Below are r2SCAN values of refractive index and density for 10 crystals of space group Imm2, all calculated with the unnamed plane-wave code.

```
crystal       long-wavelength refractive index  density (g/cm³)
Y2Sc2Ga3N7                                2.96             5.89
Y2Sc2GaIn2N7                              2.94             6.32
Y2Sc2In3N7                                2.91             6.54
MgZn4S3O2                                 2.22             4.22
Mg2Zn2CdS5                                2.17             3.43
Ca3MgSe4                                  2.06             3.18
ZnSiO3                                    1.94             5.40
NaLi2C3                                   1.67             1.40
NaLiC2                                    1.65             1.48
Na5LiC6                                   1.61             1.61
```

A higher density mostly goes with a higher refractive index, though not in every case. The trend does not hold for Y2Sc2In3N7 and Y2Sc2Ga3N7, among others: Y2Sc2In3N7 has the higher density of the two (6.54 g/cm³ against 5.89 g/cm³) but a lower refractive index (2.91 against 2.96). The comparison of ZnSiO3 with Mg2Zn2CdS5 also runs against the tendency. ZnSiO3 has a higher density, 5.40 g/cm³ compared with 3.43 g/cm³, while its refractive index, 1.94, is lower than that of Mg2Zn2CdS5, 2.17. The mean density is 1.50 g/cm³ among the 3 crystals that contain carbon and 5.00 g/cm³ among the rest. The density is highest for Y2Sc2In3N7, at 6.54 g/cm³, and lowest for NaLi2C3, at 1.40 g/cm³.